Here are 17 point defects in crystals that contain titanium. The columns show distance to the site's neighbours and change in volume per atom. These are calculated values. The method is PBEsol, and the program is VASP 6.6.1.

| crystal | crystal structure | defect | mean distance to neighbours (Å) | change in volume (%) |
|---|---|---|---|---|
| Ti3Nb3Al2C4 | P-3m1 | 25% In | 3.0509 | 1.32 |
| TiMn2 | P6_3/mmc | 25% Hf | 2.8184 | 2.72 |
| Ti2BrNF2 | Pmmm | 25% Te | 2.6905 | 1.48 |
| TiNbGe2 | Cmmm | 25% Ta | 2.6179 | 0.72 |
| Sr2TiO4 | I4/mmm | 5% Se | 2.5629 | 4.15 |
| Ti3Co3Si2Ge | P-62m | Ni-doped, cell of 27 atoms | 2.4443 | -0.26 |
| Ti3WC4 | R-3m | P-doped, cell of 32 atoms | 2.3605 | 3.33 |
| LiTiO2 | R-3m | Cl-doped, cell of 28 atoms | 2.2864 | 4.52 |
| TiTaNb2C2 | P3m1 | Hf-doped, cell of 24 atoms | 2.2384 | 0.85 |
| Mg2Ti3O8 | P6_3mc | Bi-doped, cell of 26 atoms | 2.1615 | 6.06 |
| Ti5C2N3 | R-3m | 16.7% B | 2.1578 | 0.74 |
| TiCrC2 | R-3m | Mo-doped, cell of 28 atoms | 2.1042 | 1.92 |
| ZrTi3Cr2N6 | P2/m | 16.7% C | 2.1025 | 0.76 |
| TiN | I4/mmm | 25% C, −0.75% biaxial strain in the (001) plane | 2.0845 | 0.91 |
| Ba3Ti2SnO9 | Cmm2 | 11.1% N | 2.0545 | 1.32 |
| TiSiO4 | Cmmm | 25% Al | 1.9098 | 1.66 |
| HfTi2VO8 | Pm | W-doped, cell of 24 atoms | 1.9047 | 2.81 |

Ti3Nb3Al2C4 with 25% In has the largest distance to the site's neighbours in the table, at 3.0509 Å. W-doped HfTi2VO8 has the smallest, at 1.9047 Å. Compare the distance to the site's neighbours with the change in volume per atom. No clear pattern appears.